# Electron affinity and band gap of films with (11-20) faces that contain selenium

We calculated electron affinity and band gap for 14 films with (11-20) faces that contain selenium. The method was HSE06@PBE, and the program was GPAW. The geometries used here were relaxed with PBEsol first.

```json
[
  {"crystal": "La2SeO2(11-20)", "crystal structure": "P-3m1", "film": "8.1 Å", "electron affinity (eV)": 1.382, "band gap (eV)": 3.32},
  {"crystal": "Zn2SeS(11-20)", "crystal structure": "P3m1", "film": "3.9 Å", "electron affinity (eV)": 2.881, "band gap (eV)": 4.02},
  {"crystal": "YHSe(11-20)", "crystal structure": "P-6m2", "film": "7.6 Å", "electron affinity (eV)": 2.883, "band gap (eV)": 2.54},
  {"crystal": "Pb2SeS(11-20)", "crystal structure": "P3m1", "film": "7.6 Å", "electron affinity (eV)": 2.899, "band gap (eV)": 2.11},
  {"crystal": "MgZnSe2(11-20)", "crystal structure": "P3m1", "film": "6.1 Å", "electron affinity (eV)": 3.150, "band gap (eV)": 3.46},
  {"crystal": "ZnCd2Te2Se(11-20)", "crystal structure": "P3m1", "film": "4.4 Å", "electron affinity (eV)": 3.186, "band gap (eV)": 2.77},
  {"crystal": "SnPbSeS(11-20)", "crystal structure": "R3m", "film": "4.2 Å", "electron affinity (eV)": 3.198, "band gap (eV)": 1.88},
  {"crystal": "CdPbSe2(11-20)", "crystal structure": "R-3m", "film": "4.2 Å", "electron affinity (eV)": 3.216, "band gap (eV)": 2.32},
  {"crystal": "ZnSe(11-20)", "crystal structure": "wurtzite", "film": "7.9 Å", "electron affinity (eV)": 3.340, "band gap (eV)": 3.18},
  {"crystal": "MgPbSeS(11-20)", "crystal structure": "R3m", "film": "6.0 Å", "electron affinity (eV)": 3.375, "band gap (eV)": 1.50},
  {"crystal": "ZnCdSeS(11-20)", "crystal structure": "R3m", "film": "8.0 Å", "electron affinity (eV)": 3.773, "band gap (eV)": 2.70},
  {"crystal": "GeSn2Te2Se(11-20)", "crystal structure": "P3m1", "film": "8.5 Å", "electron affinity (eV)": 3.844, "band gap (eV)": 0.89},
  {"crystal": "GeSe(11-20)", "crystal structure": "R3m", "film": "11.7 Å", "electron affinity (eV)": 4.026, "band gap (eV)": 1.03},
  {"crystal": "AlInSe3(11-20)", "crystal structure": "R3c", "film": "10.0 Å", "electron affinity (eV)": 4.704, "band gap (eV)": 1.64}
]
```

For the electron affinity, La2SeO2(11-20) marks the low end of the table and AlInSe3(11-20) the high end. Crystals with a larger band gap mostly have a smaller electron affinity. ZnSe(11-20) and Pb2SeS(11-20) go against the tendency. The band gap is larger for ZnSe(11-20), at 3.18 eV against 2.11 eV. Its electron affinity is still larger, at 3.340 eV against 2.899 eV.